Computed longitudinal speed of sound, Debye temperature and volume per atom across crystals that contain indium

Listed below are the longitudinal speed of sound, Debye temperature and volume per atom of 10 crystals that contain indium. The numbers come from calculations with PBE as the method and VASP as the code. The densities here are likely to be slightly too low, since PBE usually gives volumes slightly larger than measured.

| crystal | structure | longitudinal speed of sound (km/s) | elastic Debye temperature (K) | volume per atom (Å³) |
|---|---|---|---|---|
| InBi | wurtzite | 2.694 | 138.4 | 40.16 |
| InS | Pnnm | 2.827 | 196.5 | 26.11 |
| GaIn3Sb3P | Pmm2 | 3.712 | 214.8 | 32.21 |
| Li2LaIn | Heusler | 3.890 | 271.4 | 22.64 |
| In3SbAsP | Cm | 3.922 | 231.1 | 30.75 |
| Al3In3Sb2As3P | P31m | 4.476 | 272.9 | 28.01 |
| Hf2In2O7 | C2/m | 4.585 | 262.4 | 15.53 |
| GaInCu2O4 | P2/m | 5.615 | 388.3 | 12.83 |
| AlIn2BO6 | R32 | 6.319 | 466.9 | 11.74 |
| YScAlInN4 | P2/m | 7.385 | 602.1 | 11.90 |

No crystal here exceeds InBi in volume per atom, which reaches 40.16 Å³, and none falls below AlIn2BO6, which comes to 11.74 Å³. In most pairs of crystals, the one with the larger volume per atom has the lower longitudinal speed of sound. The tendency does not hold for In3SbAsP compared with InS. With 30.75 Å³ its volume per atom is larger than the 26.11 Å³ of InS, while its longitudinal speed of sound of 3.922 km/s is higher than 2.827 km/s. Likewise, the volume per atom of Al3In3Sb2As3P is larger than that of Li2LaIn, with 28.01 Å³ against 22.64 Å³, while the longitudinal speed of sound of Al3In3Sb2As3P is higher, at 4.476 km/s against 3.890 km/s. If only the 3 crystals that contain oxygen are taken, the mean volume per atom is 13.37 Å³. For the crystals that remain it is 27.40 Å³.